Results for crystals of space group Cm: formation energy, mean nearest-neighbour distance and density

The values in this table come from SevenNet-l3i5 calculations in SevenNet 0.13.0 and cover the formation energy, mean nearest-neighbour distance and density of 8 crystals of space group Cm. The formula alone fixes the mean atomic mass, so this column is not a calculated result.

\begin{tabular}{lrrrr}
\hline
crystal & formation energy (eV/atom) & mean atomic mass (u) & mean nearest-neighbour distance (Å) & density (g/cm³) \\
\hline
Si5Ge3Sn4 & 0.1854 & 69.43 & 2.500 & 4.213 \\
ZnHg2Se2S & -0.3577 & 109.43 & 2.487 & 6.739 \\
In5As4N & -0.0958 & 88.78 & 2.486 & 5.648 \\
Si7Ge3Sn2 & 0.0946 & 54.33 & 2.432 & 3.851 \\
Si5Ge3 & 0.0039 & 44.79 & 2.392 & 3.444 \\
Hf2TiNbO8 & -3.1190 & 52.15 & 2.029 & 6.422 \\
YGa4InN6 & -0.5560 & 47.22 & 2.011 & 5.897 \\
Na4SiGeO6 & -2.0772 & 24.06 & 1.895 & 2.884 \\
\hline
\end{tabular}

Where the mean nearest-neighbour distance is larger, the formation energy is mostly higher too. Counter to this tendency, the formation energy of ZnHg2Se2S (-0.3577 eV/atom) is lower than that of Si7Ge3Sn2 (0.0946 eV/atom), even though the mean nearest-neighbour distance of ZnHg2Se2S is larger (2.487 Å vs 2.432 Å). The highest formation energy belongs to Si5Ge3Sn4 (0.1854 eV/atom), the lowest to Hf2TiNbO8 (-3.1190 eV/atom). Hf2TiNbO8 and YGa4InN6 have nearly the same mean nearest-neighbour distance (2.029 Å and 2.011 Å) but clearly different values of the formation energy (-3.1190 eV/atom and -0.5560 eV/atom).